The maximum shift of a host atom and density of states near the Fermi level of 6 niobium interstitials were obtained from PBEsol calculations run in Quantum ESPRESSO, and the results are tabulated here.

```
crystal    crystal structure                                                                      defect  max. shift of a host atom (Å)  DOS within 0.4 eV of the Fermi level (states/eV per atom)
Nb                       bcc                                           Nb interstitial, cell of 33 atoms                          1.152                                                        1.1
Nb5Te4                  I4/m                                           Nb interstitial, cell of 28 atoms                          0.328                                                        0.7
Nb5Se4                  I4/m                                           Nb interstitial, cell of 28 atoms                          0.262                                                        0.6
ZrNbO4                 P-4m2  Nb interstitial, −2.4% biaxial strain in the (001) plane, cell of 25 atoms                          0.306                                                        0.5
NbP                  WC type                                           Nb interstitial, cell of 37 atoms                          1.650                                                        0.4
Ba2TiNbO6             P4/mmm                                           Nb interstitial, cell of 31 atoms                          0.483                                                        0.3
```

The maximum shifts of a host atom did not follow the densities of states near the Fermi level in any clear way. No crystal in the table had a maximum shift of a host atom above that of the Nb interstitial in NbP, which was 1.650 Å, or below that of the Nb interstitial in Nb5Se4, which was 0.262 Å.